# Table of net spin moment per atom and formation energy for crystals of space group C2/m

PBEsol calculations in Quantum ESPRESSO 7.5 supplied the net spin moment per atom and formation energy of the 16 crystals of space group C2/m in the following table. Unlike the other quantities, the mean atomic mass requires no calculation beyond the formula.

| crystal | net moment per atom (μB) | formation energy (eV/atom) | mean atomic mass (u) |
|---|---|---|---|
| Li2FeO3 | 0.33 | -1.8062 | 20 |
| CrNiB8 | 0.02 | -0.0413 | 20 |
| LiFeO2 | 0.00 | -1.5983 | 24 |
| Li3VCo2O6 | 0.17 | -1.7882 | 24 |
| FeCuS2O8 | 0.42 | -1.2587 | 26 |
| Fe2P2O7 | 0.73 | -1.8075 | 26 |
| Cu2P2O7 | 0.16 | -1.6374 | 27 |
| V2MnO6 | 0.56 | -2.2252 | 28 |
| Li2VCoS4 | 0.25 | -0.9701 | 31 |
| LaCoP3 | 0.11 | -0.5182 | 58 |
| CoNiCu | 0.75 | 0.0526 | 60 |
| La2FeS2O2 | 0.57 | -2.2801 | 61 |
| Fe3Ni8Rh | 1.21 | -0.0750 | 62 |
| CoCu3 | 0.37 | 0.1301 | 62 |
| FeCo3Ni3Pt | 1.26 | -0.0314 | 75 |
| FeCo6Pt7 | 1.21 | -0.1001 | 127 |

On the whole, the mean atomic mass is higher where the net spin moment per atom is larger. An exception is FeCuS2O8: its net spin moment per atom is larger than that of LaCoP3 (0.42 μB against 0.11 μB), yet its mean atomic mass is lower (26 u against 58 u).

No crystal in the table exceeds FeCo3Ni3Pt in net spin moment per atom (1.26 μB), and none falls below LiFeO2 (0.00 μB). For the 4 crystals that contain lithium, the mean net spin moment per atom comes to 0.19 μB. The remaining crystals average 0.61 μB.